## Crystals that contain nickel, mean nearest-neighbour distances

Table of mean nearest-neighbour distances, calculated with SevenNet-l3i5 in SevenNet, covering 7 crystals that contain nickel. The column of mean atomic mass was worked out from the formulae, not calculated.

| crystal | mean nearest-neighbour distance (Å) | mean atomic mass (u) |
|---|---|---|
| Al3NiW (I4mm) | 2.5920 | 65 |
| MnFe2Ni2 (I4mm) | 2.3957 | 57 |
| NiS (NiAs type) | 2.3725 | 45 |
| CoNiSi2 (Pmm2) | 2.3461 | 43 |
| CoNiSi4 (I4_1/amd) | 2.3228 | 38 |
| CoNiRuSi6 (P3m1) | 2.3163 | 43 |
| FeNi3B2 (Fmm2) | 2.1214 | 42 |

In crystals whose mean atomic mass is higher, the mean nearest-neighbour distance is mostly larger. The trend fails for CoNiRuSi6 and CoNiSi4. Although the mean atomic mass of CoNiRuSi6 is higher (43 u, against 38 u), its mean nearest-neighbour distance is smaller, at 2.3163 Å against 2.3228 Å.